Let me start with what is in the table: 12 crystals that contain zinc and their mean nearest-neighbour distance, band gap and formation energy, each value from a GPAW calculation with LDA.

| crystal | mean nearest-neighbour distance (Å) | band gap (eV) | formation energy (eV/atom) |
|---|---|---|---|
| ZnGeN2 (Pna2_1) | 1.888 | 2.033 | −0.4881 |
| ZnCdO2 (P-4m2) | 2.023 | 0.000 | −1.4192 |
| ZnCdPF (P-6m2) | 2.322 | 0.000 | −0.9150 |
| MgZnCd2S4 (P3m1) | 2.390 | 1.556 | −0.9316 |
| ZnSe (wurtzite) | 2.405 | 1.335 | −0.6671 |
| Zn2AlAgSe4 (I-42m) | 2.414 | 1.064 | −0.6142 |
| Zn2CdSe3 (P3m1) | 2.434 | 0.716 | −0.6067 |
| Zn2CdSe3 (I-4m2) | 2.444 | 0.863 | −0.6166 |
| Zn3SiTe (Pmmm) | 2.461 | 0.000 | 0.2372 |
| Li6Zn2Ir6GeSn (Fmm2) | 2.547 | 0.000 | −0.2290 |
| Zn5Al3 (F222) | 2.694 | 0.000 | 0.0327 |
| La2ZnGaAg4 (R-3m) | 2.749 | 0.000 | −0.2140 |

Nothing in the table has a formation energy above that of Zn3SiTe, 0.2372 eV/atom, or below that of ZnCdO2, −1.4192 eV/atom. Broadly, crystals with a higher formation energy also have a larger mean nearest-neighbour distance, though not every pair follows this. Not every pair fits. With −0.4881 eV/atom, ZnGeN2 has a higher formation energy than ZnSe (−0.6671 eV/atom), and still its mean nearest-neighbour distance of 1.888 Å is smaller than that of ZnSe, 2.405 Å.